Crystals that contain antimony: density, minimum direct gap and mean nearest-neighbour distance

The table lists the density, minimum direct gap and mean nearest-neighbour distance of 8 crystals that contain antimony, all calculated with WC in SIESTA.

```
crystal      structure  density (g/cm³)  minimum direct gap (eV)  mean nearest-neighbour distance (Å)
Li2NbSbO6          R-3            5.004                      2.8                                 1.98
PbSbAsO6          P312            6.592                      2.2                                 1.98
B5Sb2P3            R3m            4.532                      1.3                                 2.02
BSb        zinc blende            6.036                      3.0                                 2.28
Al4SbP3             Cm            2.947                      0.7                                 2.41
GaAlSb2           P3m1            4.807                      0.2                                 2.67
Al3GaSb4         P-43m            4.481                      0.7                                 2.67
Al3InSb4         P-43m            4.588                      1.0                                 2.70
```

The highest density in the table belongs to PbSbAsO6 (6.592 g/cm³), the lowest to Al4SbP3 (2.947 g/cm³). The density and the minimum direct gap tend to rise together: crystals with a higher density mostly show a larger minimum direct gap. The tendency does not hold for GaAlSb2 and B5Sb2P3. Of the two, GaAlSb2 has the higher density (4.807 g/cm³ against 4.532 g/cm³), while its minimum direct gap is smaller: 0.2 eV against 1.3 eV. Of the entries, 4 contain aluminium, and their mean density is 4.206 g/cm³, compared with 5.541 g/cm³ for the remaining crystals.